## Computed Poisson's ratio, mean nearest-neighbour distance, Young's modulus and formation energy of crystals of space group P-43m

We calculated the Poisson's ratio, mean nearest-neighbour distance, Young's modulus and formation energy of 10 crystals of space group P-43m with r2SCAN in the unnamed plane-wave code, and the table collects the results.

| crystal | Poisson's ratio | mean nearest-neighbour distance (Å) | Young's modulus (GPa) | formation energy (eV/atom) |
|---|---|---|---|---|
| Hg4TeS3 | 0.3906 | 2.6176 | 34.5 | -0.196 |
| B4PN3 | 0.1403 | 1.6651 | 627.1 | -0.594 |
| Cd3HgTe4 | 0.3441 | 2.8398 | 37.6 | -0.472 |
| In4PN3 | 0.3254 | 2.2390 | 118.6 | -0.024 |
| GaIn3As4 | 0.2756 | 2.5437 | 81.9 | -0.392 |
| GaIn3Sb4 | 0.2659 | 2.7431 | 59.2 | -0.231 |
| La4Pt4Bi3Sb | 0.3276 | 2.9710 | 89.2 | -1.200 |
| Ga4PN3 | 0.2565 | 2.0335 | 223.7 | -0.394 |
| AlIn3N4 | 0.3082 | 2.0076 | 179.6 | -0.429 |
| Al4PN3 | 0.2524 | 1.9916 | 241.3 | -1.097 |

- A higher Poisson's ratio tends to go with a lower Young's modulus in this table.
- The tendency does not hold for In4PN3 and GaIn3Sb4. Although In4PN3 has the higher Poisson's ratio, 0.3254 compared with 0.2659, its Young's modulus of 118.6 GPa is higher than the 59.2 GPa of GaIn3Sb4.
- Averaged over the 4 crystals that contain phosphorus, the Poisson's ratio is 0.2437. For the remaining crystals the mean is 0.3187.